# Mean nearest-neighbour distance, basal-plane product of resistivity and mean free path, density and Drude plasma energy of crystals that contain tellurium

The table lists mean nearest-neighbour distance, basal-plane product of resistivity and mean free path, density and Drude plasma energy for 12 crystals that contain tellurium. All values were calculated with PBE+D3(BJ) in GPAW.

<table>
<tr><th>crystal</th><th>mean nearest-neighbour distance (Å)</th><th>basal-plane product of resistivity and mean free path (×10⁻¹⁶ Ω m²)</th><th>density (g/cm³)</th><th>Drude plasma energy (eV)</th></tr>
<tr><td>HfTeS (P3m1)</td><td>2.651</td><td>41.5</td><td>7.441</td><td>1.905</td></tr>
<tr><td>ZrWTeSe3 (P3m1)</td><td>2.644</td><td>19.4</td><td>7.856</td><td>2.356</td></tr>
<tr><td>NbTe2 (R3m)</td><td>2.779</td><td>13.4</td><td>7.697</td><td>2.692</td></tr>
<tr><td>TaTe2 (R3m)</td><td>2.783</td><td>13.4</td><td>9.511</td><td>2.730</td></tr>
<tr><td>HfTe2 (CdI2 type)</td><td>2.869</td><td>25.3</td><td>8.445</td><td>2.920</td></tr>
<tr><td>ZrTe2 (CdI2 type)</td><td>2.881</td><td>21.9</td><td>6.820</td><td>3.208</td></tr>
<tr><td>TiTe2 (CdI2 type)</td><td>2.744</td><td>16.0</td><td>6.723</td><td>3.471</td></tr>
<tr><td>PtTeSe (P3m1)</td><td>2.609</td><td>18.7</td><td>10.259</td><td>4.073</td></tr>
<tr><td>TaTe2 (R-3m)</td><td>2.785</td><td>11.3</td><td>9.415</td><td>4.206</td></tr>
<tr><td>IrTe2 (CdI2 type)</td><td>2.650</td><td>10.7</td><td>10.546</td><td>5.307</td></tr>
<tr><td>NiTe2 (CdI2 type)</td><td>2.569</td><td>12.3</td><td>8.053</td><td>5.436</td></tr>
<tr><td>PdTeSe (P3m1)</td><td>2.611</td><td>11.8</td><td>8.126</td><td>5.446</td></tr>
</table>

The data show an inverse tendency. A larger basal-plane product of resistivity and mean free path generally comes with a lower Drude plasma energy. Compare ZrTe2 with NbTe2. The basal-plane product of resistivity and mean free path is 21.9 ×10⁻¹⁶ Ω m² for ZrTe2 and 13.4 ×10⁻¹⁶ Ω m² for NbTe2, so it is larger for ZrTe2. The Drude plasma energy is 3.208 eV for ZrTe2 and 2.692 eV for NbTe2, which is higher for ZrTe2. Another exception is PtTeSe compared with TaTe2 (R3m). PtTeSe has the larger basal-plane product of resistivity and mean free path, at 18.7 ×10⁻¹⁶ Ω m² against 13.4 ×10⁻¹⁶ Ω m². Its Drude plasma energy is nonetheless higher, at 4.073 eV against 2.730 eV. For HfTeS, the basal-plane product of resistivity and mean free path is 41.5 ×10⁻¹⁶ Ω m². No other crystal in the table reaches this value. At the other end, IrTe2 has the smallest basal-plane product of resistivity and mean free path, 10.7 ×10⁻¹⁶ Ω m². The series TiTe2 16.0 ×10⁻¹⁶ Ω m², ZrTe2 21.9 ×10⁻¹⁶ Ω m², HfTe2 25.3 ×10⁻¹⁶ Ω m² replaces one element by the next one down its group. Each step raises the basal-plane product of resistivity and mean free path.